# Longitudinal speed of sound and elastic constant C11 of crystals that contain iodine

For 11 crystals that contain iodine, the table gives the longitudinal speed of sound and elastic constant C11 that MACE-MPA-0 calculations in MACE 0.3.16 yield. Unlike the other columns, the mean atomic mass comes from the formula alone, not from the calculations.

| crystal | longitudinal speed of sound (km/s) | C11 (GPa) | mean atomic mass (u) |
|---|---|---|---|
| Cs2YAuI6 (P4/mmm) | 2.1 | 38.00 | 131.3 |
| LiCrAsI (P3m1) | 3.4 | 61.69 | 65.2 |
| K2TaI6 (Fm-3m) | 2.1 | 17.44 | 113.4 |
| Li6I3N (P-3m1) | 3.7 | 46.83 | 43.6 |
| BaLi4Se2I2 (P4/mmm) | 3.2 | 41.82 | 64.1 |
| Cs6I4O (R-3c) | 2.0 | 16.33 | 120.1 |
| Pt2IN (P-4m2) | 2.9 | 102.32 | 132.8 |
| Sc2PI3 (P4/mmm) | 4.0 | 77.76 | 83.6 |
| Ag3I2Br (P-3m1) | 2.7 | 48.35 | 109.6 |
| Cs2IBr (P4/mmm) | 2.1 | 22.58 | 118.2 |
| Sr2AgIO6 (Fm-3m) | 4.8 | 151.38 | 50.6 |

- The elastic constant C11 and the longitudinal speed of sound tend to rise together: a higher elastic constant C11 usually comes with a higher longitudinal speed of sound.
- Compare Pt2IN with Li6I3N: the elastic constant C11 is 102.32 GPa for Pt2IN and 46.83 GPa for Li6I3N, while the longitudinal speed of sound is 2.9 km/s and 3.7 km/s. So the crystal with the higher elastic constant C11 here has the lower longitudinal speed of sound.
- Compare Ag3I2Br with BaLi4Se2I2 as well. Here the higher elastic constant C11 belongs to Ag3I2Br (48.35 GPa, while BaLi4Se2I2 has 41.82 GPa), and still Ag3I2Br shows a lower longitudinal speed of sound, namely 2.7 km/s against 3.2 km/s.
- Crystals that contain caesium, 3 in this table, reach a mean elastic constant C11 of 25.64 GPa, while the others average 68.45 GPa.